**Crystals that contain sulfur: density and volume per atom**

In the following table, 18 crystals that contain sulfur are compared by their density and volume per atom. These values come from calculations with LDA in SIESTA 5.4.2. It should be said that the mean atomic mass is taken from the formula and not from the calculations.

```
crystal,structure,density (g/cm³),volume per atom (Å³),mean atomic mass (u)
Hg2SeS,P-4m2,7.9,26.915,128
PbSb2Te2S2,R3m,6.8,26.835,110
Ge3Sn3Te3Se2S,Cm,6.1,25.833,96
MgCd3Se2S2,Cm,4.8,25.285,73
Au8TeSe4S3,P3m1,9.3,23.531,132
Hf2Se3S,P3m1,7.7,22.616,104
Mg2TeS,P-6m2,4.0,21.415,52
Al2SeS2,P-3m1,3.1,21.354,39
ZrHfS4,P-3m1,5.3,20.753,66
MoTeS,P6_3mc,7.0,20.084,85
Ti2Se3S,Cm,5.2,19.408,61
W2TeS3,Imm2,8.5,19.214,99
TaMoSeS3,P3m1,6.9,18.157,75
TaNb3S8,R3m,5.5,18.091,60
ZnBeS2,P-6m2,3.4,16.693,35
FeS2,Pnnm,5.2,12.871,40
Ni3S2,R32,6.4,12.529,48
VWMo2SO7,Cm,6.7,11.720,48
```

Among these crystals, the volume per atom is largest for Hg2SeS (26.915 Å³) and smallest for VWMo2SO7 (11.720 Å³). When the crystals are compared, those with a higher mean atomic mass usually also show a larger volume per atom, though there may be exceptions. W2TeS3 departs from this tendency: its mean atomic mass is higher than that of Mg2TeS (99 u against 52 u), yet its volume per atom is smaller (19.214 Å³ against 21.415 Å³). TaMoSeS3 and Al2SeS2 also go against the tendency. Although TaMoSeS3 has a higher mean atomic mass than Al2SeS2, at 75 u versus 39 u, the volume per atom of TaMoSeS3 is smaller, with 18.157 Å³ against 21.354 Å³ for Al2SeS2. If the table is split, the 8 crystals that contain selenium give a mean volume per atom of 22.887 Å³, and the remaining crystals give 18.020 Å³.